The calculations cover 13 crystals of space group Pmm2 that contain antimony. They were run with PET-MAD-S 1.6 in UPET. The table collects the resulting Debye temperature and density.

| crystal | elastic Debye temperature (K) | density (g/cm³) |
|---|---|---|
| GaIn3Sb3P | 222.33 | 5.442 |
| Ga4BiSb3 | 229.27 | 5.962 |
| AlGa3BiSb3 | 234.74 | 5.645 |
| Al5InSb6 | 251.83 | 4.467 |
| Al4BiSb3 | 252.40 | 4.688 |
| AlInSbP | 275.30 | 4.491 |
| Ga2InSbAsP | 281.23 | 5.239 |
| Al3InSb2As2 | 282.04 | 4.468 |
| ZnGeSbP | 284.46 | 5.029 |
| AlGa3Sb3P | 292.25 | 4.928 |
| Al2SbAs | 322.96 | 3.989 |
| AlGa3SbP3 | 375.44 | 4.204 |
| Al4SbAsP2 | 399.19 | 3.284 |

The range of the density runs from 3.284 g/cm³ for Al4SbAsP2 to 5.962 g/cm³ for Ga4BiSb3. Look at the Debye temperature and the density side by side. Where the Debye temperature is higher, the density is mostly lower. Compare ZnGeSbP with Al5InSb6. The Debye temperature of ZnGeSbP is higher, 284.46 K against 251.83 K. But the density of ZnGeSbP is higher, 5.029 g/cm³ against 4.467 g/cm³. Consider the 9 crystals that contain aluminium. Their density averages 4.463 g/cm³. For all other crystals, the average is 5.418 g/cm³.